# Elastic constant C33, transverse speed of sound and elastic constant C12 for crystals that contain yttrium

The table lists elastic constant C33, transverse speed of sound and elastic constant C12 for 9 crystals that contain yttrium, calculated with PET-OMat-S+D3(BJ) in UPET 0.3.1.

| crystal | structure | C33 (GPa) | transverse speed of sound (km/s) | C12 (GPa) |
|---|---|---|---|---|
| YScN2 | I4_1/amd | 371 | 5.081 | 79.06 |
| Y2Sc2InN5 | R3m | 344 | 4.417 | 105.89 |
| Y2Sc3In2N7 | R3m | 336 | 4.248 | 107.91 |
| YScN2 | R3m | 210 | 2.961 | 99.61 |
| LuY2Ni3Sb3 | P3m1 | 183 | 2.934 | 57.80 |
| Y2Ni2SiTe | R3m | 149 | 2.913 | 60.70 |
| Y2GaN3 | R3 | 144 | 2.730 | 126.75 |
| YInN2 | P-4m2 | 129 | 2.341 | 68.92 |
| Y4AlGaN6 | R3 | 127 | 2.730 | 123.38 |

The highest transverse speed of sound belongs to YScN2 (I4_1/amd) (5.081 km/s), the lowest to YInN2 (2.341 km/s). By and large, the crystals with the higher elastic constant C33 are also those with the higher transverse speed of sound. YInN2 and Y4AlGaN6 break the pattern. The elastic constant C33 of YInN2 is higher (129 GPa against 127 GPa), but its transverse speed of sound is lower (2.341 km/s against 2.730 km/s). Averaged over the 4 crystals that contain scandium, the transverse speed of sound is 4.177 km/s. Over the remaining crystals it is 2.730 km/s.